For 8 crystals that contain oxygen, the band gap, volume per atom and density were calculated with PBEsol using Quantum ESPRESSO 7.5, and the results are collected in the following table. Of the quantities in the table, the mean atomic mass is the one that follows from the formula rather than from a calculation.

| crystal | structure | band gap (eV) | mean atomic mass (u) | volume per atom (Å³) | density (g/cm³) |
|---|---|---|---|---|---|
| IrW3O8 | Immm | 0.000 | 72.6 | 11.060 | 10.91 |
| Al2Ga3Bi3O12 | R3 | 1.950 | 54.1 | 12.393 | 7.25 |
| MgCd2O3 | P-3m1 | 0.586 | 49.5 | 11.813 | 6.96 |
| TiNb2WO8 | Pm | 0.000 | 45.5 | 11.187 | 6.75 |
| BiPO4 | Cmcm | 3.776 | 50.7 | 13.278 | 6.34 |
| Y2GaInO6 | R3 | 2.820 | 45.8 | 12.696 | 5.99 |
| Ca6Ti2CoNiO12 | R32 | 0.000 | 29.4 | 11.639 | 4.19 |
| Nb2O5 | Pbam | 2.537 | 38.0 | 17.244 | 3.66 |

The mean atomic mass and the density broadly rise together. Where the mean atomic mass is higher, the density is usually higher too. A counterexample is provided by BiPO4, whose mean atomic mass of 50.7 u is higher than the 49.5 u of MgCd2O3, while its density of 6.34 g/cm³ is lower than that of MgCd2O3, which is 6.96 g/cm³. BiPO4 is less dense than MgCd2O3 even though its atoms are heavier. The reason is that they take up more room, with a volume per atom of 13.278 Å³ against 11.813 Å³. Since density is the mean atomic mass divided by the volume per atom, the extra room more than offsets the extra mass. It should be kept in mind that such calculations say nothing about whether each of these crystals can be made. Some are known only on paper.